Below are the band gaps of 9 crystals that contain antimony. These were computed, not measured. We used B3LYP as run in VASP. We did not relax the structures here. That had been done earlier with PBE. Unlike the other columns, the mean atomic mass was not computed. It was derived from the formula.

\begin{tabular}{lrrr}
\hline
crystal & structure & band gap (eV) & mean atomic mass (u) \\
\hline
In8Sb3As3P2 & P3m1 & 0.351 & 98.16 \\
Al4B4Sb5As3 & P3m1 & 0.429 & 61.55 \\
LaBeSbO & P4/nmm & 1.650 & 71.42 \\
TaSbO4 & Cmmm & 2.248 & 61.12 \\
GaInSbAs & P3m1 & 0.515 & 95.31 \\
Al8Sb3As3P2 & P3m1 & 1.291 & 54.24 \\
Ga8Sb3As3P2 & P3m1 & 0.378 & 75.61 \\
AlGaSbP & R3m & 1.380 & 62.36 \\
GaBSbN3 & P3m1 & 0.000 & 40.72 \\
\hline
\end{tabular}

Knowing the mean atomic mass did not help to predict the band gap here. The two were not clearly related. The band gap ranged from 0.000 eV for GaBSbN3 to 2.248 eV for TaSbO4.